## Calculated work function, density of states near the Fermi level and surface energy of films with (001) faces that contain carbon

In the table, calculated values of the work function, density of states near the Fermi level and surface energy are given for 9 films with (001) faces that contain carbon. The calculations were performed with CP2K at the PBE level.

\begin{tabular}{lrrrrr}
\hline
crystal & crystal structure & film & work function (eV) & DOS within 0.2 eV of the Fermi level (states/eV per atom) & surface energy (J/m²) \\
\hline
Ti2NbCN2(001) & Immm & 13.7 Å & 3.08 & 0.430 & 2.39 \\
TiC(001) & rock salt & 8.6 Å & 4.43 & 0.174 & 1.71 \\
Zr3CN2(001) & I4/mmm & 20.8 Å & 2.47 & 0.256 & 1.18 \\
Zr2HfCN2(001) & Immm & 9.8 Å & 2.41 & 0.358 & 2.28 \\
ScZr2C3(001) & I4/mmm & 13.8 Å & 4.49 & 0.464 & 1.71 \\
Ti2C(001) & Fd-3m & 4.3 Å & 3.79 & 0.621 & 1.87 \\
HfC(001) & rock salt & 16.1 Å & 4.26 & 0.125 & 1.90 \\
Hf5CN4(001) & I4/m & 6.8 Å & 2.55 & 0.285 & 1.60 \\
Nb5CN4(001) & I4/m & 8.8 Å & 3.42 & 0.492 & 1.18 \\
\hline
\end{tabular}

For the crystals listed, the density of states near the Fermi level does not follow the work function in any evident way. The largest work function in the table is found for ScZr2C3(001) (4.49 eV), and the smallest for Zr2HfCN2(001) (2.41 eV). For the 5 entries that contain nitrogen, the work function averages 2.79 eV. The remaining entries average 4.24 eV. Although TiC(001) and ScZr2C3(001) have almost equal work functions (4.43 eV and 4.49 eV), a clear difference in the density of states near the Fermi level is found, with 0.174 states/eV per atom against 0.464 states/eV per atom.